Calculated values only: density, lattice parameter a and band gap of 8 crystals of space group I-42m, obtained with GPAW at the WC level.

```
crystal     density (g/cm³)   a (Å)  band gap (eV)
Al4As3P                3.39  5.6294           1.24
Ga4As3P                4.96  5.6366           0.64
CdCu2SiSe4             5.49  5.6964           0.31
CdCu2GeSe4             5.73  5.7403           0.00
Ga2CdSiAs4             5.14  5.7768           0.30
Li2AgPSe4              4.26  5.7908           1.17
AgAu2PSe4              7.25  5.8883           0.00
In4As3P                5.43  6.0265           0.00
```

- Of all entries, In4As3P has the largest lattice parameter a (6.0265 Å) and Al4As3P the smallest (5.6294 Å).
- A larger band gap tends to come with a smaller lattice parameter a in this set.
- Compare Li2AgPSe4 with CdCu2SiSe4. The band gap of Li2AgPSe4 is 1.17 eV, that of CdCu2SiSe4 0.31 eV, and yet the lattice parameter a of Li2AgPSe4 (5.7908 Å) is larger than that of CdCu2SiSe4 (5.6964 Å).
- Series with one element replaced by the next heavier one in its group: Al4As3P 5.6294 Å, Ga4As3P 5.6366 Å, In4As3P 6.0265 Å. The lattice parameter a increases at each step.

Band gaps calculated with WC are usually smaller than measured ones.